# Table of mean nearest-neighbour distance and Fermi velocity for crystals of space group Amm2

Please find below the mean nearest-neighbour distance and Fermi velocity of 6 crystals of space group Amm2, which I calculated with PBEsol in VASP 6.6.1.

| crystal | mean nearest-neighbour distance (Å) | mean Fermi velocity (×10⁵ m/s) |
|---|---|---|
| BaCdSi2 | 2.7395 | 5.3 |
| Zr2NiPt | 2.6964 | 3.5 |
| NbWB2 | 2.1079 | 6.0 |
| VWB2 | 2.0445 | 4.7 |
| CoAuB2 | 1.9170 | 2.9 |
| CoCuBC | 1.8254 | 2.7 |

At 2.7395 Å, the mean nearest-neighbour distance of BaCdSi2 is the largest in the table. That of CoCuBC, at 1.8254 Å, is the smallest. There is a general tendency for the mean nearest-neighbour distance to be larger where the Fermi velocity is higher. This does not hold for NbWB2 and BaCdSi2. The Fermi velocity of NbWB2 is higher, at 6.0 ×10⁵ m/s against 5.3 ×10⁵ m/s, but its mean nearest-neighbour distance is smaller, at 2.1079 Å against 2.7395 Å.